Here we have 12 crystals of space group P4/nmm, and for each one the table lists the elastic constant C13 and shear modulus, all calculated with PET-OMAD-S in UPET.

```json
[
  {"crystal": "HfTiN2", "C13 (GPa)": 92, "shear modulus (GPa)": 149},
  {"crystal": "TaNbN", "C13 (GPa)": 143, "shear modulus (GPa)": 96},
  {"crystal": "TaSiGe", "C13 (GPa)": 102, "shear modulus (GPa)": 91},
  {"crystal": "WSiAs", "C13 (GPa)": 133, "shear modulus (GPa)": 75},
  {"crystal": "HfGeTe", "C13 (GPa)": 71, "shear modulus (GPa)": 57},
  {"crystal": "NaFeAs", "C13 (GPa)": 31, "shear modulus (GPa)": 31},
  {"crystal": "BaAgSF", "C13 (GPa)": 42, "shear modulus (GPa)": 28},
  {"crystal": "SrHCl", "C13 (GPa)": 31, "shear modulus (GPa)": 25},
  {"crystal": "NaZnAs", "C13 (GPa)": 20, "shear modulus (GPa)": 23},
  {"crystal": "BaAl2", "C13 (GPa)": 22, "shear modulus (GPa)": 22},
  {"crystal": "NaMgSb", "C13 (GPa)": 13, "shear modulus (GPa)": 15},
  {"crystal": "NaCdSb", "C13 (GPa)": 17, "shear modulus (GPa)": 12}
]
```

Of all the crystals here, TaNbN gives the highest elastic constant C13, 143 GPa, and NaMgSb the lowest elastic constant C13, 13 GPa. As a rough rule in this table, a higher elastic constant C13 goes along with a higher shear modulus, with some exceptions. One exception is WSiAs against HfTiN2: WSiAs has the higher elastic constant C13 (133 GPa against 92 GPa), yet its shear modulus is lower, 75 GPa against 149 GPa. Here's one grouping: 4 crystals that contain sodium, with a mean elastic constant C13 of 20 GPa, and the others, with a mean of 80 GPa.